# Table of outward shift of the neighbours and defect formation energy for point defects in crystals that contain nickel

The table below lists the outward shift of the neighbours and defect formation energy of 11 point defects in crystals that contain nickel, all calculated with MACE-MPA-0 in MACE.

| crystal | crystal structure | defect | mean outward shift of neighbours (Å) | defect formation energy (eV) |
|---|---|---|---|---|
| SrNi2Ge | P6_3/mmc | Ge-on-Ni antisite, cell of 32 atoms | −0.01 | 0.05 |
| Cd3Ni3Au2 | Pmmm | Au vacancy (next to 4 Cd and 8 Ni), cell of 31 atoms | 0.12 | 1.00 |
| LuScNi2Sb2 | R3m | Ni vacancy (next to 3 Lu, 4 Sb and 1 Sc), cell of 23 atoms | −0.02 | 0.85 |
| V2CoNiSi2 | R3m | V-on-Si antisite (next to 1 Co and 3 Ni), cell of 24 atoms | 0.04 | 2.98 |
| AlNiCu | P3m1 | Ni-on-Al antisite, cell of 27 atoms | −0.03 | −0.20 |
| Al3NiRu | I4mm | Ru vacancy, cell of 24 atoms | −0.04 | 2.04 |
| Al2NiCu | P4/mmm | Al-on-Ni antisite, cell of 32 atoms | 0.10 | 2.31 |
| TaNi5 | F-43m | Ni-on-Ta antisite, cell of 24 atoms | 0.01 | 1.69 |
| NiRuGe4 | R-3m | Ni vacancy, cell of 23 atoms | −0.04 | 1.19 |
| NiPt3Si4 | I4mm | Pt vacancy (6-fold site), cell of 31 atoms | −0.07 | 2.00 |
| FeNi3 | Cu3Au type | Ni vacancy, cell of 31 atoms | −0.03 | 1.67 |

We see no clear link between the defect formation energy and the outward shift of the neighbours among these crystals. The defect energies are for neutral defects, with atoms exchanged with the pure elements.